For 10 crystals of space group P2, density and mean nearest-neighbour distance were calculated with PET-MAD-S 1.6, using UPET. Mean atomic masses come from the formulas, not from the calculations.

```
crystal    density (g/cm³)  mean nearest-neighbour distance (Å)  mean atomic mass (u)
NaAlMo2O8              4.7                                1.845                    31
ZrVMoSi6               5.4                                2.517                    45
ZrTaVSi6               6.3                                2.535                    55
ZrTaWSi6               7.9                                2.555                    69
TaNbAl4                6.4                                2.698                    64
TiNbAl4                4.2                                2.708                    41
Sr2Al5Ga3              4.0                                2.757                    52
GeSn                   6.8                                2.781                    96
GaSn2                  6.9                                2.866                   102
InSn2                  7.1                                3.026                   117
```

The density and the mean atomic mass tend to rise together: a higher density mostly comes with a higher mean atomic mass. The trend fails for NaAlMo2O8 against Sr2Al5Ga3. Density: 4.7 g/cm³ and 4.0 g/cm³. Mean atomic mass: 31 u and 52 u. So NaAlMo2O8 has the higher density, yet its mean atomic mass is lower. More room per atom explains why Sr2Al5Ga3 is less dense than NaAlMo2O8 even with heavier atoms: the volume per atom is 21.5 Å³ for Sr2Al5Ga3 and 10.9 Å³ for NaAlMo2O8. The highest density belongs to ZrTaWSi6 (7.9 g/cm³), the lowest to Sr2Al5Ga3 (4.0 g/cm³).